I calculated the electron affinity and ionisation energy of 8 films with (110) faces that contain lead with r2SCAN in VASP, and the table below lists the results. The geometries come from an earlier relaxation with PBE.

```
crystal	crystal structure	film	electron affinity (eV)	ionisation energy (eV)
Mg4SnPb(110)	–	10 Å, Sn at the surface	3.393	3.7
PbTe(110)	rock salt	13.9 Å	3.862	5.0
PbS(110)	rock salt	4.2 Å	2.951	5.0
PbSe(110)	rock salt	11.0 Å	4.265	4.6
Mg2Pb(110)	antifluorite	9.8 Å	3.649	3.7
Mg4SiPb(110)	–	10 Å, Si at the surface	3.327	3.5
SnPb2S3(110)	I4/mmm	11.9 Å	3.065	4.5
Pb2SeS(110)	P4/mmm	12.2 Å	3.196	4.7
```

PbSe(110) has the largest electron affinity in the table, 4.265 eV, and PbS(110) the smallest, 2.951 eV. There is no clear tendency linking the ionisation energy to the electron affinity among these crystals. Mean electron affinity: 3.071 eV over the 3 crystals that contain sulfur, 3.699 eV over the rest.